### Point defects in crystals that contain magnesium: change in volume per atom and distance to the site's neighbours

For 13 point defects in crystals that contain magnesium, the table gives the change in volume per atom and distance to the site's neighbours. These are calculated values, obtained with r2SCAN in VASP.

<table>
<tr><th>crystal</th><th>crystal structure</th><th>defect</th><th>change in volume (%)</th><th>mean distance to neighbours (Å)</th></tr>
<tr><td>Mg2Cd4Se3S3</td><td>P-3m1</td><td>25% Ag</td><td>-1.483</td><td>2.74</td></tr>
<tr><td>MgO</td><td>rock salt</td><td>3.7% F</td><td>2.071</td><td>2.21</td></tr>
<tr><td>MgCuO2</td><td>P2_1/m</td><td>12.5% N</td><td>1.021</td><td>2.12</td></tr>
<tr><td>MgCd2Te2Se</td><td>P3m1</td><td>I-doped, cell of 24 atoms</td><td>2.460</td><td>3.05</td></tr>
<tr><td>MgAl2Cu</td><td>Cmcm</td><td>Cd-doped, cell of 32 atoms</td><td>1.111</td><td>2.89</td></tr>
<tr><td>CsMgCl3</td><td>P6_3/mmc</td><td>Br-doped, cell of 30 atoms</td><td>1.078</td><td>2.67</td></tr>
<tr><td>MgZn2CdO4</td><td>Pm</td><td>25% N</td><td>0.530</td><td>2.06</td></tr>
<tr><td>MgS</td><td>rock salt</td><td>12.5% As</td><td>2.658</td><td>2.65</td></tr>
<tr><td>MgZn3O4</td><td>P3m1</td><td>5.56% Ag</td><td>1.196</td><td>2.23</td></tr>
<tr><td>Mg5In</td><td>P-62m</td><td>Cd-doped, cell of 36 atoms</td><td>-0.612</td><td>3.14</td></tr>
<tr><td>Mg4TeS3</td><td>P3m1</td><td>16.7% Cl</td><td>3.674</td><td>2.81</td></tr>
<tr><td>MgAlB4</td><td>Immm</td><td>Cd-doped, cell of 24 atoms</td><td>4.478</td><td>2.53</td></tr>
<tr><td>Mg3Zn2CdO6</td><td>P3m1</td><td>In-doped, cell of 36 atoms</td><td>2.363</td><td>2.11</td></tr>
</table>

Of all the crystals in the table, Cd-doped MgAlB4 has the largest change in volume per atom, 4.478 %, and Mg2Cd4Se3S3 with 25% Ag the smallest, -1.483 %. We find no clear connection between the change in volume per atom and the distance to the site's neighbours of these crystals.